## Calculated volume per atom and density of crystals that contain nitrogen

The table below lists the volume per atom and density of 9 crystals that contain nitrogen, calculated with PET-OMat-S in UPET. No calculation was needed for the mean atomic mass, which is given by the formula.

| crystal | volume per atom (Å³) | density (g/cm³) | mean atomic mass (u) |
|---|---|---|---|
| Al2PN (P3m1) | 15.3 | 2.7 | 24.74 |
| AlBSbN (P3m1) | 14.8 | 4.9 | 43.39 |
| CaMgHN (I-4m2) | 13.5 | 2.4 | 19.85 |
| ZrTiNb4N6 (C2) | 11.0 | 7.5 | 49.56 |
| Ge2SiN4 (I-42d) | 11.0 | 5.0 | 32.77 |
| Li4YNbN4 (P2/m) | 10.5 | 4.2 | 26.56 |
| Nb2VN3 (P-3m1) | 10.3 | 7.5 | 46.46 |
| TiMoN2 (Pmm2) | 9.9 | 7.2 | 42.96 |
| Ti2AlN3 (P-3m1) | 9.3 | 4.9 | 27.46 |

- As a rule, the mean atomic mass tends to be higher where the density is higher.
- An example that does not fit is Ge2SiN4, whose density (5.0 g/cm³) is higher than that of AlBSbN (4.9 g/cm³), although its mean atomic mass (32.77 u) is lower than that of AlBSbN (43.39 u).
- Splitting the table helps here: 3 crystals contain titanium, with a mean density of 6.5 g/cm³, while the other crystals average 4.5 g/cm³.